Mean nearest-neighbour distance and lattice parameter c for crystals of space group P31m

Using VASP 6.6.1 with HSE06, we calculated the mean nearest-neighbour distance and lattice parameter c of 9 crystals of space group P31m, and the results are collected in the table. Values of mean atomic mass follow from the formula alone.

```
crystal	mean atomic mass (u)	mean nearest-neighbour distance (Å)	c (Å)
Al2InSi3C3N3	27.59	1.859	5.15
Al6AsN5	25.57	1.934	5.19
Al3B3SbP2N3	28.26	1.794	5.44
In6AsN5	69.49	2.193	5.90
Si6Ge5C	45.31	2.184	6.20
Zn6TeS5	56.68	2.374	6.41
MgZn3Cd2S6	53.14	2.392	6.53
Al2GaAg3S6	53.30	2.414	6.85
Cd5HgSe6	103.04	2.662	7.10
```

Across the table, mean nearest-neighbour distance mostly increases along with lattice parameter c, so a larger lattice parameter c tends to mean a larger mean nearest-neighbour distance. For Al3B3SbP2N3 (lattice parameter c 5.44 Å, mean nearest-neighbour distance 1.794 Å) and Al2InSi3C3N3 (lattice parameter c 5.15 Å, mean nearest-neighbour distance 1.859 Å), the tendency fails: the larger lattice parameter c belongs to Al3B3SbP2N3, yet its mean nearest-neighbour distance is smaller.